We report density of states at the Fermi level, maximum zone-centre phonon frequency without LO shift and density of states near the Fermi level of 10 crystals of the NiAs type, all computed with r2SCAN using the unnamed code.

| crystal | DOS at the Fermi level (states/eV per atom) | max. phonon at Γ, no LO shift (cm⁻¹) | DOS within 0.2 eV of the Fermi level (states/eV per atom) |
|---|---|---|---|
| AuSn | 0.31 | 154.85 | 0.31 |
| GaAs | 0.37 | 161.25 | 0.38 |
| RhPb | 0.34 | 179.22 | 0.37 |
| PtSn | 0.34 | 187.07 | 0.34 |
| NiTe | 0.57 | 192.11 | 0.60 |
| RhSn | 0.33 | 205.67 | 0.36 |
| CoSn | 0.39 | 221.75 | 0.85 |
| SiGe | 0.33 | 256.51 | 0.32 |
| AlP | 0.12 | 455.52 | 0.12 |
| MoP | 0.43 | 457.62 | 0.42 |

Among these crystals, MoP shows the highest maximum zone-centre phonon frequency without LO shift and AuSn the lowest, with 457.62 cm⁻¹ and 154.85 cm⁻¹. Across the table, the maximum zone-centre phonon frequency without LO shift gives little indication of the density of states at the Fermi level. AlP and MoP match closely in maximum zone-centre phonon frequency without LO shift, at 455.52 cm⁻¹ and 457.62 cm⁻¹, yet their densities of states at the Fermi level are 0.12 states/eV per atom and 0.43 states/eV per atom.